This table gives the substitution energy, change in volume per atom and distance to the site's neighbours of 9 manganese-doped crystals. All values were calculated with SevenNet-l3i5 using SevenNet.

| crystal | crystal structure | defect | substitution energy (eV) | change in volume (%) | mean distance to neighbours (Å) |
|---|---|---|---|---|---|
| FeCo3Ni3Pt | P-4m2 | Mn-doped, cell of 32 atoms | −0.217 | 0.34 | 2.590 |
| AlRe2 | I4/mmm | Mn-doped, cell of 27 atoms | −0.021 | −0.50 | 2.812 |
| FeNi | P4/mmm | Mn-doped, cell of 32 atoms | 0.123 | −0.01 | 2.506 |
| HfFe2 | cubic Laves | Mn-doped, cell of 24 atoms | 0.222 | −0.03 | 2.473 |
| FeCoPt2 | P4/mmm | Mn-doped, cell of 32 atoms | 0.329 | −0.60 | 2.716 |
| Co3Mo | P6_3/mmc | Mn-doped, cell of 24 atoms | 0.416 | −1.17 | 2.510 |
| Ti3Au | Pm-3n | Mn-doped, cell of 32 atoms | 0.598 | −0.41 | 2.953 |
| W4Mo | Fmmm | Mn-doped, cell of 35 atoms | 0.641 | −0.66 | 2.700 |
| TiMoN2 | P6_3/mmc | Mn-doped, cell of 32 atoms | 2.356 | −0.52 | 2.105 |

- There is a general tendency for the substitution energy to be lower when the change in volume per atom is larger.
- The tendency does not hold for Mn-doped TiMoN2 and Mn-doped Co3Mo. The change in volume per atom of Mn-doped TiMoN2 is larger (−0.52 %, against −1.17 % for Mn-doped Co3Mo). Its substitution energy is higher (2.356 eV, against 0.416 eV).
- The comparison of Mn-doped HfFe2 with Mn-doped AlRe2 gives another exception. The change in volume per atom of Mn-doped HfFe2, −0.03 %, is larger than the −0.50 % of Mn-doped AlRe2, whereas the substitution energy of Mn-doped HfFe2, 0.222 eV, is higher than the −0.021 eV of Mn-doped AlRe2.
- The substitution energy ranges from −0.217 eV for Mn-doped FeCo3Ni3Pt to 2.356 eV for Mn-doped TiMoN2.

I treat all defects as neutral, and the reference for exchanged atoms is the pure elements.